## Calculated mean nearest-neighbour distance and energy above the bulk across sheets that contain titanium

We compute the mean nearest-neighbour distance and energy above the bulk of 8 sheets that contain titanium with PET-OMat-S+D3(BJ), using UPET 0.3.1, and collect the results in the table.

| crystal | form | mean nearest-neighbour distance (Å) | energy above the bulk (J/m²) |
|---|---|---|---|
| Ti4BrN4Cl3 | single layer | 2.16 | 0.3 |
| ZrTiS6 | 2 layers | 2.29 | 0.4 |
| Hf2TiS6 | single layer | 2.48 | 0.4 |
| Hf3TiS8 | 2 layers | 2.49 | 0.4 |
| HfTiS4 | single layer | 2.45 | 0.4 |
| TiPBr | single layer | 2.50 | 0.5 |
| TiPtSnSe6 | single layer | 2.55 | 0.5 |
| TiZnSb2 | single layer | 2.64 | 0.6 |

A larger mean nearest-neighbour distance tends to go with a higher energy above the bulk in this set.